## Crystals of space group P3m1: calculated densities

Below are calculated values of the densities for 19 crystals of space group P3m1, obtained with r2SCAN in VASP 6.6.1. The mean atomic mass needs no calculation, as it follows from the formula alone.

```
crystal       mean atomic mass (u)  density (g/cm³)
W3Mo5N8                       71.5             11.7
ZrWC                          95.7             11.0
In3Ni2Cu3Pd4                  89.8             10.1
NiAg2Sn                       98.3              9.3
HfNb3Mo2C3                    76.1              9.2
Ti3Al2W3C4                    66.4              8.9
NbWMo2Si2C2                   68.6              8.8
Nb2VCN2                       46.1              7.5
NbMoSiC                       57.2              7.2
AlGa3In4N8                    50.5              6.3
Al12CuAgIr2                   55.0              5.7
In6As5N                       89.8              5.7
TiAl2Ag                       52.4              5.3
Si3Ge9Sn4                     75.8              5.0
Al3Ga3PN5                     32.6              4.4
AlIn2P3                       58.3              4.1
MgCd2CuS4                     55.1              4.0
Si3GeC2                       30.2              3.8
Si7C9                         19.0              3.1
```

There is a general tendency for the mean atomic mass to be higher where the density is higher. Nb2VCN2 and Si3Ge9Sn4 go against this tendency: with a density of 7.5 g/cm³, Nb2VCN2 exceeds Si3Ge9Sn4 (5.0 g/cm³) in this respect, yet its mean atomic mass, 46.1 u, is lower than that of Si3Ge9Sn4, 75.8 u. That Si3Ge9Sn4 is less dense than Nb2VCN2 while having heavier atoms follows from the larger volume per atom of Si3Ge9Sn4, 25.1 Å³ against 10.2 Å³, as density is mean atomic mass over volume per atom. Ti3Al2W3C4 and In6As5N also go against the tendency: Ti3Al2W3C4 has the higher density (8.9 g/cm³ against 5.7 g/cm³), yet its mean atomic mass is lower than that of In6As5N (66.4 u against 89.8 u). In6As5N has heavier atoms than Ti3Al2W3C4, yet it is less dense. The reason is the volume per atom, 26.2 Å³ for In6As5N against 12.4 Å³ for Ti3Al2W3C4, because density is the mean atomic mass divided by that volume.

Calculations of this kind leave open whether every crystal here can be made, and some of them exist only on paper.